# Overview of formation energy and volume per atom for crystals of three elements

Below are 16 crystals of three elements with their formation energy and volume per atom. All values were calculated with PBE in VASP.

```json
[
  {"crystal": "Zn4TeSe3", "structure": "Cm", "formation energy (eV/atom)": -0.63, "volume per atom (Å³)": 25.0},
  {"crystal": "MgCr4Se8", "structure": "R3m", "formation energy (eV/atom)": -0.57, "volume per atom (Å³)": 21.4},
  {"crystal": "MnCrP2", "structure": "P-3m1", "formation energy (eV/atom)": -0.51, "volume per atom (Å³)": 12.4},
  {"crystal": "PdPt3Sb8", "structure": "R-3", "formation energy (eV/atom)": -0.44, "volume per atom (Å³)": 23.4},
  {"crystal": "Na2AgSb", "structure": "Cmcm", "formation energy (eV/atom)": -0.37, "volume per atom (Å³)": 26.8},
  {"crystal": "HfRuC", "structure": "P-62m", "formation energy (eV/atom)": -0.33, "volume per atom (Å³)": 12.5},
  {"crystal": "Y10In3Fe", "structure": "P6_3/mmc", "formation energy (eV/atom)": -0.29, "volume per atom (Å³)": 28.4},
  {"crystal": "V3Ni3As2", "structure": "C2", "formation energy (eV/atom)": -0.28, "volume per atom (Å³)": 13.1},
  {"crystal": "Y12InCo6", "structure": "Im-3", "formation energy (eV/atom)": -0.25, "volume per atom (Å³)": 23.9},
  {"crystal": "ZnNi3Pt2", "structure": "C2/m", "formation energy (eV/atom)": -0.18, "volume per atom (Å³)": 13.0},
  {"crystal": "AlNiCu2", "structure": "P3m1", "formation energy (eV/atom)": -0.12, "volume per atom (Å³)": 12.4},
  {"crystal": "Hg2SbBr", "structure": "P3m1", "formation energy (eV/atom)": -0.11, "volume per atom (Å³)": 32.7},
  {"crystal": "V2Co13Mo11", "structure": "R-3m", "formation energy (eV/atom)": -0.04, "volume per atom (Å³)": 12.8},
  {"crystal": "NbSiC2", "structure": "Cm", "formation energy (eV/atom)": 0.02, "volume per atom (Å³)": 11.9},
  {"crystal": "MgRuSb2", "structure": "R3m", "formation energy (eV/atom)": 0.27, "volume per atom (Å³)": 25.3},
  {"crystal": "Lu4Fe3C6", "structure": "R-3m", "formation energy (eV/atom)": 0.48, "volume per atom (Å³)": 13.5}
]
```

Comparing formation energy with volume per atom across these crystals, I find no recognisable pattern. Lu4Fe3C6 has the highest formation energy in the table, at 0.48 eV/atom, and Zn4TeSe3 the lowest, at -0.63 eV/atom.